# Results for crystals of space group P-3m1: band gaps

The table lists the band gaps of 17 crystals of space group P-3m1, calculated with LAK in VASP. All calculations use structures relaxed beforehand with PBE+D3(BJ). Unlike the other columns, the mean atomic mass requires no calculation beyond the formula.

| crystal | mean atomic mass (u) | band gap (eV) |
|---|---|---|
| Al2GePbO6 | 42.98 | 0.000 |
| NbSeS | 67.98 | 0.000 |
| Al2Te3 | 87.35 | 0.000 |
| TiTeS | 69.18 | 0.000 |
| Zr3Te2Se4 | 93.86 | 0.000 |
| ReTeS | 115.29 | 0.000 |
| Hf3Te2Se4 | 122.95 | 0.000 |
| Bi2SeS2 | 112.21 | 0.185 |
| HfPtSe2S2 | 99.27 | 0.510 |
| TiSnS4 | 49.14 | 0.717 |
| PtSnSe2S2 | 89.31 | 0.744 |
| ZrSn4Se10 | 90.38 | 0.760 |
| SiSn3Se8 | 84.67 | 0.767 |
| Al2Se3 | 58.18 | 0.788 |
| ZrSnSe2S2 | 72.00 | 0.823 |
| Hf2Se3S | 104.33 | 0.844 |
| In2SeS | 85.17 | 1.339 |

Across these crystals, knowing the mean atomic mass tells little about the band gap. SiSn3Se8 and In2SeS have nearly the same mean atomic mass (84.67 u and 85.17 u) but clearly different values of the band gap (0.767 eV and 1.339 eV). For the 5 crystals that contain tellurium, the mean band gap comes to 0.000 eV. The remaining crystals average 0.623 eV.